## Values of density and volume per atom for a set of crystals with the fcc structure

We look at 11 crystals with the fcc structure in this table. The columns hold the density and volume per atom. Every value was calculated with VASP using revPBE.

<table>
<tr><th>crystal</th><th>density (g/cm³)</th><th>volume per atom (Å³)</th></tr>
<tr><td>W</td><td>18.4</td><td>16.6</td></tr>
<tr><td>Cu</td><td>8.6</td><td>12.3</td></tr>
<tr><td>Ta</td><td>15.8</td><td>19.1</td></tr>
<tr><td>Sr</td><td>2.5</td><td>57.6</td></tr>
<tr><td>Nb</td><td>8.1</td><td>19.0</td></tr>
<tr><td>Cd</td><td>7.7</td><td>24.1</td></tr>
<tr><td>Te</td><td>7.4</td><td>28.7</td></tr>
<tr><td>Rb</td><td>1.4</td><td>99.9</td></tr>
<tr><td>Tl</td><td>10.4</td><td>32.8</td></tr>
<tr><td>Ga</td><td>5.9</td><td>19.5</td></tr>
<tr><td>Pt</td><td>20.5</td><td>15.8</td></tr>
</table>

The density and the volume per atom tend to move in opposite directions in this table. A crystal with a higher density will most often have a smaller volume per atom. A few may break the pattern. Not every pair follows the trend. For Tl the density is 10.4 g/cm³ and the volume per atom is 32.8 Å³. For Ga they are 5.9 g/cm³ and 19.5 Å³. So Tl has the higher density, but its volume per atom is larger. Compare Tl and Ga. The atoms of Tl take up more room, yet Tl has the higher density. The mean atomic mass settles it: 204.38 u for Tl, 69.72 u for Ga.